Calculated shear modulus and elastic constant C11 for crystals of space group I-4m2

All values of shear modulus and elastic constant C11 in this table come from PET-OMAD-S calculations performed with UPET 0.3.1 on 19 crystals of space group I-4m2.

| crystal | shear modulus (GPa) | C11 (GPa) |
|---|---|---|
| BaGaCuP2 | 27.7 | 129.4 |
| Ga2InSbAs2 | 28.2 | 97.8 |
| In7SbAs6 | 23.7 | 86.8 |
| NbWMo2Si8 | 149.2 | 402.3 |
| Zn2HgSe2S | 23.5 | 99.8 |
| Ga3SbP2 | 35.9 | 119.6 |
| BaMgAgGe2 | 36.0 | 99.3 |
| Ge2Sn3C | 28.9 | 113.7 |
| AlIn2As2N | 36.2 | 140.3 |
| AlGa2In2P5 | 36.8 | 130.8 |
| Cd5Se4S | 15.0 | 78.0 |
| KLiHgTe2 | 7.0 | 45.1 |
| Si5Sn | 37.8 | 136.4 |
| Si9C | 57.8 | 184.8 |
| Al3Ga2In2Sb7 | 24.4 | 85.3 |
| Hf2Ti2CN | 92.7 | 354.7 |
| In3P2N | 34.7 | 143.3 |
| GeSn3C2 | 46.0 | 145.3 |
| Sc2GeS4 | 41.0 | 169.3 |

In most cases, a higher elastic constant C11 goes together with a higher shear modulus. Compared with BaMgAgGe2, BaGaCuP2 has a higher elastic constant C11 (129.4 GPa vs. 99.3 GPa) and still a lower shear modulus (27.7 GPa vs. 36.0 GPa), contrary to the trend. Of all entries, KLiHgTe2 has the lowest shear modulus at 7.0 GPa, whereas NbWMo2Si8 reaches 149.2 GPa, the highest shear modulus listed. The 3 crystals that contain silicon have a mean shear modulus of 81.6 GPa, compared with 33.6 GPa for the rest.

From calculations of this kind alone, it is not clear that all of these crystals can be made, and some exist only on paper.